Listed here are 14 films that contain germanium, each with its mean nearest-neighbour distance and surface energy as calculated in MACE at the MACE-MPA-0 level.

| crystal | crystal structure | film | mean nearest-neighbour distance (Å) | surface energy (J/m²) |
|---|---|---|---|---|
| GeSnSb2(11-20) | R3m | 7.3 Å | 2.72 | 0.21 |
| InAgGe2O6(11-20) | R-3 | 7.8 Å | 1.89 | 0.44 |
| Co2GeSeS2(001) | P2_1 | 11.1 Å | 2.26 | 0.70 |
| In2Ge2O7(110) | C2/m | 16.0 Å | 1.84 | 0.75 |
| MnGe(001) | P2_13 | 4.7 Å | 2.45 | 1.12 |
| NiGe(001) | Pnma | 5.8 Å | 2.37 | 1.21 |
| VGe2(11-20) | P6_222 | 6.3 Å | 2.56 | 1.26 |
| CoGe(001) | P2_13 | 7.0 Å | 2.37 | 1.28 |
| Ge2N2O(010) | Cmc2_1 | 11.6 Å | 1.79 | 1.44 |
| TiSiGe(001) | C2/c | 10.8 Å | 2.57 | 1.48 |
| Si3GeC2(100) | I-4m2 | 6.6 Å | 1.95 | 1.50 |
| HfTiSiGe(010) | P2_1/m | 3.7 Å | 2.62 | 1.60 |
| VWSi3Ge(010) | Amm2 | 9.0 Å | 2.53 | 1.62 |
| Ti2Ni2SiGe(100) | Pmn2_1 | 5.6 Å | 2.39 | 2.21 |

No clear trend links the surface energy to the mean nearest-neighbour distance in the data shown here.